Maximum atomic spin moment, density of states near the Fermi level and degree of spin polarisation near the Fermi level for crystals of two elements

The table gives maximum atomic spin moment, density of states near the Fermi level and degree of spin polarisation near the Fermi level for 14 crystals of two elements, calculated with LDA (VWN) in FLEUR. Crystal structures were relaxed with PBEsol before these calculations. The mean atomic mass comes from the formula, not from the calculations.

```
crystal    structure  max. spin moment of an atom (μB)  mean atomic mass (u)  DOS within 0.2 eV of the Fermi level (states/eV per atom)  degree of spin polarisation (%)
DyMg       CsCl type                               4.7                 93.40                                                       8.51                               86
FeNi       CsCl type                               2.6                 57.27                                                       1.62                               83
CoNi       CsCl type                               1.6                 58.81                                                       1.83                               79
CoAg2         I4/mmm                               1.7                 91.56                                                       1.15                               76
Co3Pd2          C2/m                               1.8                 77.93                                                       0.97                               72
CoNi          P4/mmm                               1.6                 58.81                                                       1.20                               71
Ni2Cu         I4/mmm                               0.5                 60.31                                                       1.42                               68
Co3Ni2          C2/m                               1.6                 58.84                                                       1.01                               67
Mn3Si          Fm-3m                               1.9                 48.22                                                       1.15                               59
Co3Pt2          C2/m                               1.7                113.39                                                       1.04                               55
TiAg3     Cu3Au type                               1.2                 92.87                                                       1.47                               51
FePt3           Cmmm                               3.1                160.27                                                       1.03                               34
Co2Mo    cubic Laves                               0.3                 71.27                                                       1.78                                9
Fe3Ni2          Fmmm                               2.3                 56.98                                                       1.16                                6
```

The degree of spin polarisation near the Fermi level and the maximum atomic spin moment show no obvious connection here. At the top of the range in maximum atomic spin moment stands DyMg, with 4.7 μB. At the bottom stands Co2Mo, with 0.3 μB. In the series Co3Ni2 1.6 μB, Co3Pd2 1.8 μB, Co3Pt2 1.7 μB, one element moves down a group, but the maximum atomic spin moment does not change in one direction throughout. Among the crystals, the 3 that contain iron average 2.7 μB in maximum atomic spin moment. The others average 1.7 μB.